We calculate the minimum direct gaps of 11 crystals that contain chlorine with GLLB-SC, using GPAW, and collect the values in the table below. A relaxation with PBE precedes these calculations and supplies the crystal structures. Unlike the other columns, the mean atomic mass requires no calculation beyond the formula.

| crystal | structure | mean atomic mass (u) | minimum direct gap (eV) |
|---|---|---|---|
| Tl3BrCl2 | P-6m2 | 127.32 | 4.06 |
| PbBrCl | P4/nmm | 107.52 | 5.19 |
| BaSbCl | Cc | 98.18 | 0.92 |
| In2Ag4BrCl5 | P3m1 | 76.52 | 3.41 |
| CsRbPtCl6 | F-43m | 69.57 | 3.53 |
| Rb2TeCl6 | Fm-3m | 56.80 | 4.33 |
| SrCl2 | rutile | 52.84 | 9.70 |
| TlClO4 | F-43m | 50.64 | 8.62 |
| GaCuPCl | R3m | 49.92 | 2.68 |
| GaCuPCl | I2_12_12_1 | 49.92 | 2.23 |
| ZnSiCl6 | R-3 | 38.27 | 4.09 |

Across these crystals, knowing the minimum direct gap tells little about the mean atomic mass.